### Change in volume per atom and distance to the site's neighbours for a set of point defects in crystals that contain aluminium

Calculations with PET-OMat-S in UPET were carried out for 14 point defects in crystals that contain aluminium, and the resulting change in volume per atom and distance to the site's neighbours are collected in the table.

| crystal | crystal structure | defect | change in volume (%) | mean distance to neighbours (Å) |
|---|---|---|---|---|
| AlFe2O4 | spinel | Ti-doped, cell of 28 atoms | 2.99 | 1.8534 |
| AlGa2N3 | P3m1 | 16.7% C | 2.07 | 2.0139 |
| LaAlO3 | R-3c | Cu-doped, cell of 70 atoms | 0.88 | 2.0205 |
| AlIn2P3 | I-4m2 | Ru-doped, cell of 30 atoms | -2.11 | 2.2969 |
| Sc2AlGaO6 | R3 | Ca-doped, cell of 40 atoms | 0.77 | 2.3223 |
| AlIn4P5 | R3m | 25% Zn | -4.62 | 2.4335 |
| Al2Cu | antifluorite | 12.5% Ge | 0.26 | 2.5080 |
| Al2Ga2InSb5 | R3m | 6.67% Ge | -1.53 | 2.5130 |
| AlInS3 | R-3 | Zn-doped, cell of 30 atoms | 0.84 | 2.5165 |
| AlGa5Sb3P3 | P3m1 | 5% Ge | 0.42 | 2.5852 |
| AlP | zinc blende | Te-doped, cell of 32 atoms | 1.88 | 2.6737 |
| Ti3Al5Co4 | Pm | Mg-doped, cell of 24 atoms | 0.67 | 2.7473 |
| Al3In2As5 | R3m | 6.67% Te | 2.23 | 2.7695 |
| SrAl2 | cubic Laves | 6.25% Ba | 0.67 | 3.5046 |

Within this table, change in volume per atom cannot be predicted from distance to the site's neighbours in any evident way. A mean change in volume per atom of -1.04 % is obtained for the 5 crystals that contain indium, compared with 1.18 % for the others.